# Band gap, ionisation energy and electron affinity computed for films that contain silicon

What follows are calculated band gap, ionisation energy and electron affinity for 6 films that contain silicon. I did the calculations in SIESTA at the PBEsol+D3(BJ) level. I should mention that the geometries were relaxed beforehand with PBEsol.

| crystal | crystal structure | film | band gap (eV) | ionisation energy (eV) | electron affinity (eV) |
|---|---|---|---|---|---|
| SiO2(110) | C222_1 | 13.1 Å | 2.0 | 6.9 | 4.8 |
| Sr2Si(110) | Pnma | 8.6 Å | 0.2 | 1.4 | 1.2 |
| SiGeO4(110) | I4_1md | 6.5 Å | 2.9 | 8.4 | 5.5 |
| Si2N2O(010) | Cmc2_1 | 11.0 Å | 3.1 | 6.6 | 3.5 |
| ZnSiCS(11-20) | R3m | 6.6 Å | 1.1 | 4.9 | 3.8 |
| Si3N4(0001) | P6_3/m | 7.3 Å | 1.8 | 5.7 | 3.9 |

- There is a loose tendency for crystals with a larger electron affinity to have a higher ionisation energy too.
- Compare ZnSiCS(11-20) with Si2N2O(010). The electron affinity of ZnSiCS(11-20) is 3.8 eV, that of Si2N2O(010) 3.5 eV, but the ionisation energy of ZnSiCS(11-20), 4.9 eV, is lower than that of Si2N2O(010), 6.6 eV.
- I get the highest ionisation energy for SiGeO4(110) (8.4 eV) and the lowest ionisation energy for Sr2Si(110) (1.4 eV).